**A table of minimum direct gap, density and volume per atom for crystals of space group P6_3/mmc**

Here we look at 15 crystals of space group P6_3/mmc. For each one, the table gives the minimum direct gap, density and volume per atom as calculated with PBE+D3(BJ) using CP2K.

\begin{tabular}{lrrr}
\hline
crystal & minimum direct gap (eV) & density (g/cm³) & volume per atom (Å³) \\
\hline
NaS & 1.26 & 2.16 & 21.14 \\
NaCl & 4.74 & 1.78 & 27.22 \\
AlInS3 & 1.13 & 3.85 & 20.53 \\
CuBr & 0.46 & 5.52 & 21.56 \\
Na3Sb & 0.39 & 2.77 & 28.58 \\
SrSnO3 & 2.03 & 5.44 & 15.52 \\
SiO2 & 6.72 & 1.93 & 17.24 \\
AlN & 3.83 & 3.51 & 9.70 \\
InTe & 0.32 & 5.61 & 35.91 \\
SnC & 1.05 & 4.83 & 22.49 \\
K3Sb & 0.51 & 2.36 & 42.06 \\
InS & 0.70 & 4.63 & 26.35 \\
AlInO3 & 2.50 & 5.65 & 11.15 \\
InSe & 0.34 & 5.40 & 29.78 \\
CaClF & 5.69 & 2.87 & 18.21 \\
\hline
\end{tabular}

As a general pattern, the minimum direct gap tends to be smaller where the volume per atom is larger. Some crystals may not follow it. Not every pair follows it. Compare NaCl and AlInS3: the volume per atom of NaCl is 27.22 Å³, that of AlInS3 is 20.53 Å³, but for the minimum direct gap we find 4.74 eV for NaCl and 1.13 eV for AlInS3, so the minimum direct gap of NaCl is larger.